### Net spin moment per atom and minimum optical phonon frequency of crystals that contain rubidium

The table lists net spin moment per atom and minimum optical phonon frequency for 6 crystals that contain rubidium. All values were calculated with PBE in VASP.

```
crystal    structure  net moment per atom (μB)  min. optical phonon at Γ (cm⁻¹)
Rb2NaFeF6      Fm-3m                       0.5                               67
RbNiCl3     P6_3/mmc                       0.4                               34
Rb2MoCl6       Fm-3m                       0.2                               29
RbVCl3      P6_3/mmc                       0.6                               19
Rb2LiFeF6      P-3m1                       0.5                               19
CsRbVF6        F-43m                       0.1                             -752
```

Across these crystals, minimum optical phonon frequency does not follow net spin moment per atom in any clear way. 67 cm⁻¹ for Rb2NaFeF6 is the highest minimum optical phonon frequency listed. The lowest is -752 cm⁻¹, for CsRbVF6.

In this table, a negative frequency marks an imaginary mode. Such a mode means that the structure is not stable in this form.